# Ionisation energy, minimum direct gap and surface energy of films with (0001) faces

Using PBE as implemented in CP2K, we obtain the ionisation energy, minimum direct gap and surface energy of 14 films with (0001) faces, shown in the table.

| crystal | crystal structure | film | ionisation energy (eV) | minimum direct gap (eV) | surface energy (J/m²) |
|---|---|---|---|---|---|
| Rh2O3(0001) | R-3c | 14.0 Å | 4.977 | 0.4 | 1.24 |
| Na3P(0001) | P6_3/mmc | 8.8 Å | 2.645 | 0.5 | 0.36 |
| InCu3O2(0001) | R-3m | 6.5 Å | 4.721 | 1.0 | 0.08 |
| SnO2(0001) | P3_121 | 6.4 Å | 8.245 | 1.5 | 0.91 |
| Si3N4(0001) | P6_3/m | 5.8 Å | 6.244 | 2.4 | 2.56 |
| LaI3(0001) | P6_3/m | 9.2 Å | 5.914 | 2.5 | 0.23 |
| MgTiO3(0001) | R-3 | 18.7 Å | 4.265 | 2.5 | 1.84 |
| Ga2O3(0001) | R-3c | 9.0 Å | 6.969 | 2.6 | 0.94 |
| SiO2(0001) | P3_221 | 18.4 Å | 8.375 | 3.7 | 2.24 |
| AlN(0001) | P6_3/mmc | 10.4 Å | 5.455 | 3.7 | 0.84 |
| LiTaO3(0001) | R-3 | 9.7 Å | 6.861 | 4.6 | 0.26 |
| Al2O3(0001) | R-3c | 10.8 Å | 6.556 | 5.0 | 1.59 |
| CO2(0001) | P3_121 | 7.7 Å | 9.322 | 5.5 | -1.08 |
| LuF3(0001) | P-3c1 | 10.3 Å | 8.863 | 6.8 | 0.45 |

The data show a broad trend in which the ionisation energy is higher where the minimum direct gap is larger. The tendency does not hold for AlN(0001) and SnO2(0001). With a minimum direct gap of 3.7 eV, AlN(0001) exceeds SnO2(0001) (1.5 eV) in this respect, but its ionisation energy of 5.455 eV is lower than that of SnO2(0001), which is 8.245 eV. Of all crystals listed, LuF3(0001) shows the largest minimum direct gap, at 6.8 eV, while Rh2O3(0001) shows the smallest, at 0.4 eV.